Below are 7 films that contain tellurium. For each one the ionisation energy and minimum direct gap were calculated with PBEsol, using VASP 6.6.1. The atomic positions and cells had already been relaxed with PBE.

```
crystal	crystal structure	film	ionisation energy (eV)	minimum direct gap (eV)
TeO2(010)	P2_12_12_1	5.1 Å	5.9	3.059
MgCdTe2(11-20)	P3m1	7.0 Å	5.7	2.071
Cd2TeSe(11-20)	P3m1	11.3 Å	5.5	1.181
Zn3Te2S(100)	I-4m2	6.3 Å	5.3	1.336
Ge3TeSeS(010)	Cm	6.0 Å	5.1	0.809
Ga2SiTe(11-20)	P3m1	8.3 Å	4.9	0.909
GeSnTeS(010)	Cm	4.2 Å	4.9	1.302
```

Of all the crystals, TeO2(010) has the largest minimum direct gap. It is 3.059 eV. At the other end stands Ge3TeSeS(010), with 0.809 eV. As a rule, the ionisation energy is higher in the crystals whose minimum direct gap is larger. The rule is not strict. The trend fails for GeSnTeS(010) and Ge3TeSeS(010). Their minimum direct gap values are 1.302 eV and 0.809 eV. Their ionisation energy values are 4.9 eV and 5.1 eV. The ionisation energy of GeSnTeS(010) is lower, although its minimum direct gap is larger.